This table gathers calculated values of band gaps for 13 crystals that contain oxygen. The calculations used rSCAN and were run in VASP 6.6.1. The geometries used here come from earlier relaxations with PBEsol. Mean atomic masses are taken from the chemical formulas rather than from the calculations.

\begin{tabular}{lrrr}
\hline
crystal & structure & mean atomic mass (u) & band gap (eV) \\
\hline
TaNbAl2O8 & P2 & 38.0 & 3.81 \\
ZrO2 & Pca2\_1 & 41.1 & 4.41 \\
SiO2 & P6\_222 & 20.0 & 6.17 \\
Sr2TiSnO6 & Fm-3m & 43.8 & 3.55 \\
Ca12Si3GeO4 & Pmm2 & 35.1 & 0.28 \\
MgZn4O5 & I-4 & 36.6 & 1.68 \\
Sc2TaNbO8 & P2 & 41.0 & 4.18 \\
ZrTiSn2O6 & P4/mmm & 47.3 & 1.38 \\
HfSiSnO6 & P2 & 46.8 & 4.05 \\
Li2Ag4O3 & P-3m1 & 54.8 & 0.00 \\
MnZnO2 & P3m1 & 38.1 & 0.00 \\
HfO2 & P4\_2/nmc & 70.2 & 5.16 \\
La2ScTiO6 & Fm-3m & 46.7 & 0.00 \\
\hline
\end{tabular}

Here the mean atomic mass and the band gap appear largely unrelated. TaNbAl2O8 and MnZnO2 are close in mean atomic mass (38.0 u, 38.1 u) yet far apart in band gap (3.81 eV, 0.00 eV).